Poisson's ratio, Debye temperature and elastic constant C11 across crystals of three elements, computed values

This report covers 17 crystals of three elements. Their Poisson's ratio, Debye temperature and elastic constant C11 were obtained from optB88-vdW calculations carried out with SIESTA. The mean atomic mass is not a calculated property here. It is taken straight from the composition given by the formula.

```
crystal         structure  Poisson's ratio  elastic Debye temperature (K)  mean atomic mass (u)  C11 (GPa)
RbHgBr3  cubic perovskite            0.345                         149.71                 105.2         57
KHgCl3   cubic perovskite            0.348                         186.25                  69.2         63
Sn4Se3S             Pm-3m            0.262                         251.80                  93.0        128
BaLiAs              P-6m2            0.225                         254.03                  73.1         75
Sr3SnO              Pm-3m            0.185                         311.05                  79.5         99
Zn4Se3S             Pm-3m            0.268                         331.70                  66.3        135
Ge2SeS               R-3m            0.201                         350.27                  64.1        109
HfSO                P2_13            0.322                         363.36                  75.5        225
TiCo2Sn           Heusler            0.317                         408.98                  71.1        248
Mg4Se3S             Pm-3m            0.207                         422.96                  45.8        126
CaTaO3   cubic perovskite            0.343                         449.04                  53.8        412
TiMnCo2           Heusler            0.310                         457.18                  55.2        239
SrTaO3   cubic perovskite            0.296                         472.46                  63.3        391
SrCuO2             P4/mmm            0.249                         482.72                  45.8        241
Y2PN               P4/mmm            0.199                         505.85                  55.7        214
V6NiCu               Pm-3            0.305                         506.93                  53.5        363
KTaO3    cubic perovskite            0.229                         605.42                  53.6        431
```

In the Debye temperature column the two ends are KTaO3 and RbHgBr3: KTaO3 has the highest Debye temperature with 605.42 K, and RbHgBr3 the lowest Debye temperature with 149.71 K. A higher Debye temperature is usually found in the crystals with a higher elastic constant C11, although not in every case. An example that breaks the trend is TiCo2Sn, which has a higher elastic constant C11 than Y2PN (248 GPa and 214 GPa) but a Debye temperature that is lower (408.98 K and 505.85 K). Likewise, CaTaO3 has a higher elastic constant C11 than SrCuO2 (412 GPa and 241 GPa), whereas its Debye temperature, 449.04 K, is lower than the 482.72 K of SrCuO2. The 3 crystals that contain tantalum have a mean Debye temperature of 508.97 K, the others one of 355.91 K.